This entry collects maximum zone-centre phonon frequency without LO shift, density and minimum optical phonon frequency of 6 crystals that contain oxygen. We calculated everything with revPBE, using GPAW.

| crystal | structure | max. phonon at Γ, no LO shift (cm⁻¹) | density (g/cm³) | min. optical phonon at Γ (cm⁻¹) |
|---|---|---|---|---|
| HfO2 | fluorite | 563.39 | 10.4 | 231.6 |
| SnO2 | fluorite | 501.56 | 7.3 | 284.7 |
| SnO2 | P4_2/nmc | 679.87 | 6.9 | 52.8 |
| ZrO2 | fluorite | 546.87 | 6.1 | 210.7 |
| ZrO2 | P4_2/nmc | 612.43 | 5.8 | 54.2 |
| VO2 | fluorite | 536.74 | 5.0 | -81.3 |

Minimum optical phonon frequency and density tend to go up together here: where the minimum optical phonon frequency is higher, the density is mostly higher as well. SnO2 (fluorite) and HfO2 don't fit this. The minimum optical phonon frequency of SnO2 (fluorite) is higher (284.7 cm⁻¹ vs. 231.6 cm⁻¹), but its density of 7.3 g/cm³ is lower than the 10.4 g/cm³ of HfO2. The density runs from 5.0 g/cm³ for VO2 up to 10.4 g/cm³ for HfO2.

Reading the phonon frequencies: a negative entry marks an imaginary mode, and that tells us the structure is not stable in this form.